# Elastic constant C44 and Debye temperature of crystals that contain nitrogen

Here we have 15 crystals that contain nitrogen, and the table gives their elastic constant C44 and Debye temperature as we calculate them with r2SCAN in VASP.

```
crystal       structure  C44 (GPa)  elastic Debye temperature (K)
B3P2N              P3m1        165                         1088.5
YScInN3            P3m1         93                          591.7
VN            NiAs type        297                          953.6
ZrNF       half-Heusler         40                          529.4
MgSnN2              R3m         50                          483.8
Ca6SiSnN2         Fm-3m         46                          421.1
YSc2GaN4           R-3m        101                          642.0
CdCN2              R-3m         10                          315.2
InN         zinc blende         84                          376.9
InSiCN             P3m1         78                          617.2
Ga4SbN3          P6_3mc         62                          394.4
MoN             WC type        128                          687.3
ScAlGaN3           P3m1        128                          826.5
Mg3BN3           P4/mmm         28                          694.8
Sc2AlN3          I4/mmm        194                          955.6
```

The table shows a clear tendency. Crystals whose Debye temperature is higher mostly have an elastic constant C44 that is higher too. Compare Mg3BN3 with InN. With 694.8 K against 376.9 K, Mg3BN3 has the higher Debye temperature, yet its elastic constant C44 of 28 GPa comes out lower than the 84 GPa we find for InN. VN has the highest elastic constant C44 in the table, 297 GPa, and CdCN2 has the lowest, 10 GPa.